**Crystals of space group P4/mmm that contain silicon: bulk modulus and elastic constant C11**

Each of the 13 crystals of space group P4/mmm that contain silicon in the table has its bulk modulus and elastic constant C11 listed, as calculated with PBEsol in VASP 6.6.1.

| crystal | bulk modulus (GPa) | C11 (GPa) |
|---|---|---|
| ZrSiC2 | 204.8 | 477.4 |
| NiRu2Si2Ge | 230.3 | 370.4 |
| MnSi2 | 176.6 | 351.1 |
| PdRuSi2 | 218.7 | 322.9 |
| TaNbSi4 | 188.5 | 269.2 |
| PdMoSi2 | 199.4 | 260.4 |
| CoIrSi4 | 186.1 | 256.8 |
| TaNbSi2 | 167.0 | 254.5 |
| CoPdSi4 | 164.3 | 242.2 |
| HfTaSi2 | 148.3 | 225.5 |
| TiTaSi2 | 147.5 | 215.6 |
| HfNbSi2 | 142.4 | 211.1 |
| SiGePb6O2 | 63.4 | 115.1 |

For the bulk modulus, the two ends of the table are SiGePb6O2 at 63.4 GPa and NiRu2Si2Ge at 230.3 GPa. There is a tendency for the elastic constant C11 to be higher in crystals whose bulk modulus is higher. An exception appears with PdMoSi2 (bulk modulus 199.4 GPa, elastic constant C11 260.4 GPa) and MnSi2 (bulk modulus 176.6 GPa, elastic constant C11 351.1 GPa): the crystal with the higher bulk modulus, PdMoSi2, has the lower elastic constant C11.